The table that follows reports the surface energy, band gap and electron affinity of 9 films that contain sulfur, each calculated with PBE in CP2K.

| crystal | crystal structure | film | surface energy (J/m²) | band gap (eV) | electron affinity (eV) |
|---|---|---|---|---|---|
| Pb6SeS5(10-10) | P-3m1 | 3.7 Å | 0.41 | 0.9 | 3.598 |
| Ge5Te3SeS(010) | Cm | 4.1 Å | 0.18 | 1.0 | 3.869 |
| CdHgTeS(11-20) | R3m | 6.7 Å | 0.17 | 1.0 | 4.394 |
| Ga2S3(11-20) | R-3c | 6.2 Å | 0.24 | 1.1 | 4.847 |
| CuInS2(110) | I-42d | 3.9 Å | 0.33 | 1.4 | 4.127 |
| Zn6Se5S(010) | Cm | 18.1 Å | 0.31 | 1.6 | 4.192 |
| AlCuS2(110) | I-42d | 7.5 Å | 0.51 | 1.8 | 3.617 |
| GaCuS2(110) | I-42d | 3.8 Å | 0.33 | 2.0 | 3.739 |
| KYS2(11-20) | R-3m | 4.1 Å | 0.50 | 3.0 | 2.366 |

Of all the entries, AlCuS2(110) reaches the highest surface energy, 0.51 J/m², whereas CdHgTeS(11-20) shows the lowest, 0.17 J/m². There is a broad tendency for the electron affinity to be smaller in crystals whose surface energy is higher. The trend does not hold for Zn6Se5S(010) and Ge5Te3SeS(010). Although the surface energy of Zn6Se5S(010), 0.31 J/m², is higher than that of Ge5Te3SeS(010), 0.18 J/m², its electron affinity is larger, at 4.192 eV against 3.869 eV.